### Values of formation energy, density and mean nearest-neighbour distance calculated for crystals that contain gallium

The formation energy, density and mean nearest-neighbour distance reported here for 17 crystals that contain gallium are calculated values. They were obtained with VASP, using PBEsol. The column for the mean atomic mass contains no calculated results, since this quantity is determined by the formula.

```
crystal        structure  formation energy (eV/atom)  mean atomic mass (u)  density (g/cm³)  mean nearest-neighbour distance (Å)
Ga3InBi2N6          P31m                        0.10                  68.8            7.775                                2.036
Ga2SbAs2P           Imm2                        0.01                  73.7            4.865                                2.454
V2Ga3As3             R32                       −0.04                  67.0            6.936                                2.565
AlGa3Sb2N2          Cmm2                       −0.06                  63.5            5.706                                2.131
GaIn3Sb2As2         P3m1                       −0.08                 100.9            5.588                                2.653
AlGaInSb3             Cc                       −0.10                  96.1            5.203                                2.677
AlGa7Sb8            Pmm2                       −0.11                  93.1            5.397                                2.647
Ga2In2As3P          Fmm2                       −0.24                  78.1            5.264                                2.460
Al3GaIn2SbAs5         Cm                       −0.27                  73.1            4.755                                2.499
Ga3As2P               Cc                       −0.34                  65.0            4.961                                2.388
Al6GaSbAs6            Cm                       −0.36                  57.4            4.012                                2.471
YGaTl              P-62m                       −0.43                 121.0            8.754                                2.852
ScGaSb2           C222_1                       −0.49                  89.5            6.528                                2.814
Ga5CuSe8           P-42m                       −0.53                  74.6            5.323                                2.406
YSc4Ga2N7             Cm                       −1.45                  36.2            5.287                                2.118
SrZrGa2O6            R32                       −2.49                  41.4            6.209                                2.012
ScAl4Ga2InO12         P1                       −2.67                  30.0            4.649                                1.845
```

Where the mean nearest-neighbour distance is larger, the mean atomic mass is mostly higher too. One deviation from the trend is found when V2Ga3As3 is compared with Ga5CuSe8: with a larger mean nearest-neighbour distance (2.565 Å against 2.406 Å), V2Ga3As3 nevertheless has a mean atomic mass that is lower (67.0 u against 74.6 u). The largest mean nearest-neighbour distance in the table is found for YGaTl, at 2.852 Å, and the smallest for ScAl4Ga2InO12, at 1.845 Å. Whether every one of these crystals can be synthesised cannot be determined from such calculations, and some are known only as hypothetical structures.